# Calculated work function and density of states near the Fermi level of films that contain vanadium

For this exercise we take 8 films that contain vanadium and tabulate their work function and density of states near the Fermi level, values that were calculated with RPBE using GPAW 26.7.0. The crystal structures used here had been relaxed beforehand with another method, PBEsol.

| crystal | crystal structure | film | work function (eV) | DOS within 0.2 eV of the Fermi level (states/eV per atom) |
|---|---|---|---|---|
| VO2(100) | – | 11 Å, O at the surface | 5.6 | 0.42 |
| V5Se2O8(100) | – | 11 Å, Se at the surface | 5.1 | 0.47 |
| VPtSi(110) | – | 8 Å, Si at the surface | 4.4 | 0.70 |
| Nb3VC4(110) | – | 13 Å, V at the surface | 4.1 | 0.51 |
| VSi2(0001) | P6_222 | 8.4 Å | 4.0 | 0.97 |
| TiVSi2(100) | Immm | 6.8 Å | 3.9 | 0.79 |
| VNi2Si3(111) | – | 12 Å, V at the surface | 3.7 | 0.56 |
| Zr5Ti3V2(100) | – | 8 Å, V at the surface | 3.3 | 1.18 |

The density of states near the Fermi level ranges from 0.42 states/eV per atom for VO2(100) up to 1.18 states/eV per atom for Zr5Ti3V2(100). Broadly speaking, the crystals with a larger work function are those with a lower density of states near the Fermi level, though the link is a tendency rather than a rule. VSi2(0001) and VNi2Si3(111) go against this tendency. VSi2(0001) has the larger work function (4.0 eV against 3.7 eV), yet its density of states near the Fermi level is higher: 0.97 states/eV per atom against 0.56 states/eV per atom.